A table of formation energy and elastic constant C12 for crystals of three elements

Let me start with what is in the table: 7 crystals of three elements and their formation energy and elastic constant C12, each value from an unnamed-code calculation with HSE06.

```
crystal	formation energy (eV/atom)	C12 (GPa)
CoPtCl6 (R-3)	-0.7266	15.8
InAgSe2 (R-3m)	-0.4388	46.0
BeCu3Te4 (P-43m)	-0.1462	51.1
Pt2WMo (P4/mmm)	-0.2363	58.3
Nb6CoRh (Pm-3)	-0.1256	115.7
PdIrO2 (R-3m)	-0.5155	137.5
ZrV3C4 (Pm-3m)	-0.4715	141.2
```

As for formation energy and elastic constant C12, I can't see a clear link between them in these numbers.